We look at 6 crystals that contain zirconium. The table gives their band gaps. The values were calculated in Elk 10.4.9 with LDA. Structure relaxation was done earlier, with PBE+D3(BJ). Unlike the other values, the mean atomic mass follows directly from the formula.

```
crystal,structure,mean atomic mass (u),band gap (eV)
ZrCl4,P2/c,46.6,3.4
ZrS2,P4_2/nmc,51.8,0.7
ZrHfSeS3,P3m1,74.1,0.3
ZrCl,wurtzite,63.3,0.0
ZrTe2,CdI2 type,115.5,0.0
ZrReS4,P-6m2,67.6,0.0
```

The band gap and the mean atomic mass mostly move in opposite ways. A crystal with a larger band gap usually has a lower mean atomic mass. Not every pair follows the trend. Take ZrHfSeS3 and ZrCl, with a band gap of 0.3 eV and 0.0 eV. The mean atomic mass values are 74.1 u and 63.3 u. So the mean atomic mass of ZrHfSeS3 is higher, against the trend.